### Calculated transverse speed of sound, elastic constant C11 and formation energy for crystals of three elements

This entry collects the transverse speed of sound, elastic constant C11 and formation energy of 6 crystals of three elements. All values come from PBE calculations run in VASP 6.6.1.

| crystal | structure | transverse speed of sound (km/s) | C11 (GPa) | formation energy (eV/atom) |
|---|---|---|---|---|
| Sc3AlN4 | Pm-3m | 6.2 | 380.71 | -1.621 |
| MgHgSe2 | P3m1 | 1.6 | 64.92 | -0.712 |
| MgPb3Se4 | R-3m | 1.9 | 77.75 | -0.705 |
| Al5As2P3 | I-4m2 | 3.9 | 144.00 | -0.565 |
| GaIn2As3 | P3m1 | 2.3 | 91.15 | -0.249 |
| AlIn2N3 | P-3m1 | 3.8 | 334.31 | -0.075 |

Across these crystals, knowing the formation energy says little about the elastic constant C11. Of the crystals in the table, AlIn2N3 has the highest formation energy, at -0.075 eV/atom, and Sc3AlN4 has the lowest, at -1.621 eV/atom.